Here are calculated density of states near the Fermi level and c-axis phonon-limited resistivity at 300 K for 10 crystals that contain niobium. The calculations were done with r2SCAN in the unnamed plane-wave code.

| crystal | DOS within 0.2 eV of the Fermi level (states/eV per atom) | c-axis phonon-limited resistivity at 300 K (μΩ cm) |
|---|---|---|
| TiNbCu (P4/nmm) | 0.9 | 55.44 |
| NbPtRu2 (P4/mmm) | 0.7 | 12.96 |
| NbRe2 (I4/mmm) | 0.7 | 18.04 |
| NbPtIrRu (P4mm) | 0.7 | 42.59 |
| NbVBC (P3m1) | 0.4 | 12.03 |
| Nb2Mo3N5 (P-6m2) | 0.4 | 91.70 |
| Zr2NbSi2 (P4/mbm) | 0.4 | 15.48 |
| TiNbC2 (R-3m) | 0.3 | 18.60 |
| NbAlRu2 (P4/mmm) | 0.3 | 25.82 |
| TaNbCN (R3m) | 0.3 | 66.48 |

I see no clear relation between c-axis phonon-limited resistivity at 300 K and density of states near the Fermi level in this table. The highest c-axis phonon-limited resistivity at 300 K in the table belongs to Nb2Mo3N5 (91.70 μΩ cm), the lowest to NbVBC (12.03 μΩ cm).